Using PET-OMAD-S in UPET 0.3.1, bulk modulus and volume per atom were calculated for 9 crystals that contain gold, and the table gives the results.

| crystal | structure | bulk modulus (GPa) | volume per atom (Å³) |
|---|---|---|---|
| Cs2Au2Br3Cl3 | Fmm2 | 14.69 | 30.94 |
| Sr3Ca3Au2Hg2 | Amm2 | 31.94 | 30.33 |
| NbAu3Se3S | R3m | 37.10 | 26.84 |
| Mg2AlAuTe4 | I-42m | 43.41 | 31.32 |
| LiYAuP2 | Pmmm | 93.55 | 16.64 |
| Li2Au5 | C2/m | 95.26 | 15.91 |
| AgAu3 | Cu3Au type | 145.24 | 16.85 |
| BeAu | CsCl type | 153.40 | 12.57 |
| Ta8Au | I4/mmm | 190.47 | 17.55 |

The bulk modulus is highest for Ta8Au (190.47 GPa) and lowest for Cs2Au2Br3Cl3 (14.69 GPa). As a rule, a larger volume per atom goes with a lower bulk modulus in this table. Compare Ta8Au with Li2Au5: Ta8Au has the larger volume per atom, 17.55 Å³ against 15.91 Å³, and still its bulk modulus (190.47 GPa) is higher than that of Li2Au5 (95.26 GPa).